**Work function and surface energy for a set of films with (110) faces**

For 8 films with (110) faces, the work function and surface energy were calculated in VASP at the LDA level and are listed below.

| crystal | crystal structure | film | work function (eV) | surface energy (J/m²) |
|---|---|---|---|---|
| NbP(110) | I4_1md | 7.0 Å | 4.21 | 2.632 |
| Fe(110) | bcc | 13.6 Å | 5.24 | 3.144 |
| AlCo(110) | CsCl type | 3.9 Å | 4.93 | 2.639 |
| Li2AgPd(110) | Heusler | 4.2 Å | 3.74 | 0.962 |
| Ti2InAg(110) | P4mm | 9.3 Å | 4.37 | 1.439 |
| MgAg(110) | CsCl type | 11.4 Å | 4.27 | 1.051 |
| WB(110) | I4_1/amd | 6.6 Å | 4.93 | 2.805 |
| Mo(110) | bcc | 15.4 Å | 4.85 | 3.275 |

Surface energy ranges from 0.962 J/m² for Li2AgPd(110) up to 3.275 J/m² for Mo(110). As a general tendency, a larger work function goes with a higher surface energy in this table. One exception: AlCo(110) has the larger work function (4.93 eV against 4.85 eV for Mo(110)), yet its surface energy (2.639 J/m²) is lower than that of Mo(110) (3.275 J/m²). Averaged over the 3 crystals that contain silver, the surface energy is 1.151 J/m², against 2.899 J/m² for the rest. For NbP(110) and MgAg(110), work function is almost identical at 4.21 eV and 4.27 eV, whereas surface energy differs clearly, at 2.632 J/m² and 1.051 J/m².